Using MACE 0.3.16, the Poisson's ratio, elastic constant C11 and density of the 14 crystals that contain arsenic collected in this table were computed with MACE-MPA-0.

```
crystal             Poisson's ratio  C11 (GPa)  density (g/cm³)
MnPtAs (P4_2/mmc)              0.40      162.5              9.8
In3SbAs2 (P3m1)                0.33       76.4              5.3
In4As3P (R3m)                  0.33       93.0              5.1
Al4In3As3P4 (R3m)              0.32      128.3              3.9
Al5SbAs4 (I-4m2)               0.31      122.8              3.8
Ga2In3Sb4As (R3m)              0.30       76.3              5.4
Al3B2As3P2 (R3m)               0.30      136.3              3.4
Al2GaB3As6 (P3m1)              0.29      117.4              4.5
Cd2As2O7 (Fd-3m)               0.29      291.4              6.6
AlGa4As5 (I-4)                 0.29      105.3              4.8
B2AsP (P-4m2)                  0.27      300.9              4.2
Cr6SiAs (Pm-3)                 0.27      401.3              7.5
La2As (I4/mmm)                 0.26       93.7              6.8
Cs5Sr2As3 (I4/mmm)             0.24       31.6              4.2
```

No clear relation between the elastic constant C11 and the density is apparent in this table.

Whether each of these crystals can actually be made is not shown by such calculations. Some are known only on paper.